This table collects calculated values for 12 crystals that contain sulfur. The properties shown are transverse speed of sound and longitudinal speed of sound, and every value comes from PET-MAD-S 1.6 calculations in UPET.

\begin{tabular}{lrrr}
\hline
crystal & structure & transverse speed of sound (km/s) & longitudinal speed of sound (km/s) \\
\hline
Zn3Be2SeS4 & I-4m2 & 3.36 & 6.0 \\
ZnAlInS4 & R3m & 2.53 & 5.4 \\
NaLi3Ga4S8 & P-4 & 2.58 & 4.9 \\
HfBeAg2S4 & I-42m & 1.62 & 4.0 \\
CdPbS2 & R-3m & 1.92 & 3.8 \\
Cd2HgSeS2 & Cm & 1.55 & 3.5 \\
TiRe3Te4S4 & R3m & 1.81 & 3.5 \\
CdHgSeS & P222\_1 & 1.46 & 3.3 \\
AgSbS2 & Pnma & 1.45 & 3.1 \\
CdHg2Te2S & P3m1 & 1.32 & 2.9 \\
Pb2SeS & P3m1 & 1.68 & 2.5 \\
Cs2HgTeS & Pmc2\_1 & 1.06 & 2.0 \\
\hline
\end{tabular}

Among these crystals, the longitudinal speed of sound is highest for Zn3Be2SeS4, where it reaches 6.0 km/s. It is lowest for Cs2HgTeS, at 2.0 km/s. As a rule, crystals with a higher transverse speed of sound also have a higher longitudinal speed of sound, though the rule does not hold in every case. We can see an exception when we compare Pb2SeS with CdHgSeS. Pb2SeS has the higher transverse speed of sound (1.68 km/s against 1.46 km/s), and yet its longitudinal speed of sound of 2.5 km/s is lower than the 3.3 km/s of CdHgSeS. The 3 crystals that contain tellurium have a mean longitudinal speed of sound of 2.8 km/s, while the rest have a mean of 4.1 km/s.